# Computed ionisation energy, band gap and surface energy of films that contain selenium

Using PBE within the unnamed code, we calculated the ionisation energy, band gap and surface energy of 17 films that contain selenium. The results are collected in the table.

| crystal | crystal structure | film | ionisation energy (eV) | band gap (eV) | surface energy (J/m²) |
|---|---|---|---|---|---|
| PbSe(001) | rock salt | 15.6 Å | 4.54 | 0.8 | 0.188 |
| Bi2Sb2Te5Se(010) | Cm | 6.4 Å | 4.74 | 0.5 | 0.326 |
| Cu2GeSe3(100) | Imm2 | 4.0 Å | 4.79 | 0.6 | 0.234 |
| Pb6Te2SeS3(110) | P2/m | 7.6 Å | 4.89 | 0.8 | 0.270 |
| InCuSe2(110) | I-42d | 8.3 Å | 5.00 | 0.6 | 0.316 |
| Pt3Te4Se2(010) | Cm | 4.0 Å | 5.05 | 0.8 | 0.338 |
| CdHg2Te2Se(11-20) | P3m1 | 4.6 Å | 5.27 | 1.5 | 0.098 |
| HgSe(110) | zinc blende | 11.1 Å | 5.31 | 0.3 | 0.141 |
| Sc4Se2SO3(100) | C2 | 4.4 Å | 5.41 | 1.8 | 0.251 |
| ZnHg2SeS2(11-20) | P3m1 | 10.4 Å | 5.56 | 0.8 | 0.118 |
| Zn4Te2SeS(010) | Cm | 4.2 Å | 5.66 | 2.5 | 0.185 |
| Mg4TeSe3(11-20) | R3m | 10.8 Å | 5.67 | 2.2 | 0.371 |
| Zn3CdSe2S2(11-20) | P3m1 | 10.0 Å | 5.74 | 1.7 | 0.223 |
| Mg3HgSeS3(11-20) | P3m1 | 6.2 Å | 5.89 | 2.1 | 0.427 |
| BiSeCl(010) | Pnma | 8.3 Å | 5.91 | 2.1 | 0.248 |
| Li3PSe2S2(100) | P-42_1m | 12.3 Å | 5.93 | 1.9 | 0.207 |
| LiInSe2(010) | Pna2_1 | 12.8 Å | 6.04 | 1.8 | 0.339 |

Crystals with a higher ionisation energy tend to have a larger band gap. This tendency is not without exceptions. Although HgSe(110) has the higher ionisation energy (5.31 eV against 4.54 eV for PbSe(001)), its band gap of 0.3 eV is smaller than that of PbSe(001), 0.8 eV. The comparison of CdHg2Te2Se(11-20) with HgSe(110) is instructive: the ionisation energy is practically equal (5.27 eV versus 5.31 eV), while the band gap differs clearly (1.5 eV versus 0.3 eV). The largest band gap in the table, 2.5 eV, belongs to Zn4Te2SeS(010), and the smallest, 0.3 eV, to HgSe(110).